### Summary of minimum optical phonon frequency, density and mean nearest-neighbour distance in crystals of space group P6_3/mmc

The table lists the minimum optical phonon frequency, density and mean nearest-neighbour distance of 10 crystals of space group P6_3/mmc, calculated with vdW-DF-cx in SIESTA 5.4.2.

<table>
<tr><th>crystal</th><th>min. optical phonon at Γ (cm⁻¹)</th><th>density (g/cm³)</th><th>mean nearest-neighbour distance (Å)</th></tr>
<tr><td>Co</td><td>114.24</td><td>9.303</td><td>2.4523</td></tr>
<tr><td>Na2MgCd</td><td>58.22</td><td>2.783</td><td>3.0635</td></tr>
<tr><td>Na3Sb</td><td>49.29</td><td>2.645</td><td>3.1405</td></tr>
<tr><td>MoS2</td><td>34.72</td><td>5.043</td><td>2.4113</td></tr>
<tr><td>InSe</td><td>25.21</td><td>5.433</td><td>2.6779</td></tr>
<tr><td>WSe2</td><td>23.89</td><td>9.219</td><td>2.5593</td></tr>
<tr><td>Na2MgHg</td><td>16.19</td><td>4.464</td><td>2.9663</td></tr>
<tr><td>TiSn</td><td>14.80</td><td>5.180</td><td>2.7242</td></tr>
<tr><td>HfW3C2</td><td>10.23</td><td>15.695</td><td>2.2826</td></tr>
<tr><td>TaSn</td><td>−48.44</td><td>9.201</td><td>2.7405</td></tr>
</table>

Crystals with a higher density tend to have a smaller mean nearest-neighbour distance. Despite a density of 9.201 g/cm³, higher than the 5.043 g/cm³ of MoS2, TaSn has a mean nearest-neighbour distance of 2.7405 Å, which is larger than the 2.4113 Å of MoS2. Of all entries, HfW3C2 has the highest density, at 15.695 g/cm³, and Na3Sb the lowest, at 2.645 g/cm³. Mean density: 3.297 g/cm³ for the 3 crystals that contain sodium, 8.439 g/cm³ for the others. Imaginary phonon frequencies appear in the table as negative numbers. Their presence means this form of the structure is not stable.